## Calculated volume per atom and density of crystals that contain holmium

For this numerical experiment the volume per atom and density of 12 crystals that contain holmium were calculated with PBE, using VASP 6.6.1, and the results are collected in the following table. The mean atomic mass listed for each crystal follows from its formula alone and does not come from the calculations.

| crystal | volume per atom (Å³) | mean atomic mass (u) | density (g/cm³) |
|---|---|---|---|
| Ho2O (C2/c) | 19.53 | 115.29 | 9.80 |
| Ho2O (P-6m2) | 19.94 | 115.29 | 9.60 |
| Ho3N (Fmmm) | 22.83 | 127.20 | 9.25 |
| HoHgF4 (F-43m) | 13.33 | 73.59 | 9.17 |
| HoO3 (Fm-3m) | 10.56 | 53.23 | 8.37 |
| HoAuF4 (F222) | 16.74 | 72.98 | 7.24 |
| Ho4S (P6/mmm) | 33.41 | 138.36 | 6.88 |
| HoAuF4 (P2/m) | 20.93 | 72.98 | 5.79 |
| HoAlTe3 (Amm2) | 39.15 | 114.94 | 4.88 |
| HoSiI4 (P-6m2) | 41.48 | 116.77 | 4.67 |
| HoS4 (Pm-3m) | 28.11 | 58.63 | 3.46 |
| RbHoBr4 (P4/mmm) | 46.29 | 95.00 | 3.41 |

The density and the volume per atom broadly move in opposite directions, so that crystals whose density is higher usually have a smaller volume per atom. Not all crystals follow the trend, as Ho2O (C2/c) and HoO3 show. The density is higher for Ho2O (C2/c) (9.80 g/cm³ versus 8.37 g/cm³), but the volume per atom of Ho2O (C2/c), 19.53 Å³, is larger than that of HoO3, 10.56 Å³.

For Ho2O (C2/c), the volume per atom is larger than for HoO3, yet the density is higher. The reason lies in the mean atomic mass: 115.29 u for Ho2O (C2/c) against 53.23 u for HoO3. Because density is this mass divided by the volume per atom, the heavier atoms decide the comparison. If only the 3 crystals that contain oxygen are considered, the average volume per atom is 16.68 Å³, whereas the other crystals give an average of 29.14 Å³. For HoS4 the density is 3.46 g/cm³ and for RbHoBr4 it is 3.41 g/cm³, so the two hardly differ, yet the volume per atom amounts to 28.11 Å³ in the first case and 46.29 Å³ in the second. Within the table, RbHoBr4 has the largest volume per atom, at 46.29 Å³, while HoO3 has the smallest, at 10.56 Å³.